# Shear modulus, mean nearest-neighbour distance and Poisson's ratio of crystals that contain copper

For 10 crystals that contain copper, the table reports shear modulus, mean nearest-neighbour distance and Poisson's ratio as obtained from calculations with PET-MAD-S 1.6. These calculations were carried out in UPET.

```
crystal       structure  shear modulus (GPa)  mean nearest-neighbour distance (Å)  Poisson's ratio
Cu2PtO4          I4_1/a                 46.3                               1.8770             0.34
CdCu2SiSe4         Aem2                 19.2                               2.3599             0.35
InCuSeS              Pm                 22.9                               2.3768             0.34
Zn2Cu3             R-3m                 22.5                               2.5450             0.40
Be2AlCuS4         I-42m                 47.4                               2.1693             0.27
CuAg2AsSe4         Ama2                  9.1                               2.4252             0.39
Cu2HgSnTe4          I-4                 17.1                               2.6402             0.34
AlInCu2W4O16         C2                 51.7                               1.8752             0.32
TiCu2HgTe4        I-42m                 12.7                               2.6240             0.39
CdCu2GeS4          Aem2                 26.5                               2.2954             0.33
```

Across the table, the mean nearest-neighbour distance is largest for Cu2HgSnTe4 and smallest for AlInCu2W4O16. The two values are 2.6402 Å and 1.8752 Å. Crystals with a higher shear modulus tend to have a smaller mean nearest-neighbour distance. A counterexample is found in Cu2HgSnTe4 and CuAg2AsSe4. With 17.1 GPa against 9.1 GPa, Cu2HgSnTe4 has the higher shear modulus. With 2.6402 Å against 2.4252 Å, its mean nearest-neighbour distance is still larger than that of CuAg2AsSe4.